Films that contain strontium compared by work function, surface energy and mean nearest-neighbour distance

Here are 14 films that contain strontium, with their work function, surface energy and mean nearest-neighbour distance as calculated with PBEsol using GPAW.

| crystal | crystal structure | film | work function (eV) | surface energy (J/m²) | mean nearest-neighbour distance (Å) |
|---|---|---|---|---|---|
| SrBi3(111) | Cu3Au type | 5.8 Å | 3.6 | 0.46 | 3.3313 |
| SrGe2(11-20) | CdI2 type | 6.2 Å | 3.7 | 0.71 | 2.8055 |
| SrSi2(110) | I4_1/amd | 4.7 Å | 3.0 | 0.74 | 2.5985 |
| SrZrBi2(11-20) | R-3m | 6.5 Å | 3.6 | 0.80 | 3.0317 |
| SrMn2As2(11-20) | P-3m1 | 5.9 Å | 3.2 | 0.85 | 2.4950 |
| SrAl2Ga2(010) | C2/m | 8.8 Å | 3.8 | 0.85 | 2.7664 |
| SrNi2As2(101) | I4/mmm | 7.6 Å | 4.4 | 0.88 | 2.4322 |
| SrPd2P2(100) | I4/mmm | 4.2 Å | 3.6 | 0.92 | 2.4307 |
| SrAlGa(11-20) | P-6m2 | 4.4 Å | 3.1 | 0.94 | 2.7155 |
| SrAl4(100) | I4/mmm | 6.6 Å | 3.9 | 0.95 | 2.8030 |
| SrGa2CdPd(110) | P4/nmm | 8.8 Å | 3.6 | 0.98 | 2.6811 |
| SrGaCu2(11-20) | R-3m | 6.4 Å | 3.5 | 1.05 | 2.5876 |
| SrHf5(110) | P2/m | 8.3 Å | 3.1 | 1.25 | 2.9453 |
| SrB6(110) | Pm-3m | 11.8 Å | 4.9 | 3.06 | 1.8732 |

Looking at work function alone, SrB6(110) leads with 4.9 eV, and SrSi2(110) trails with 3.0 eV. As for work function and mean nearest-neighbour distance, the table gives no sign that one tracks the other.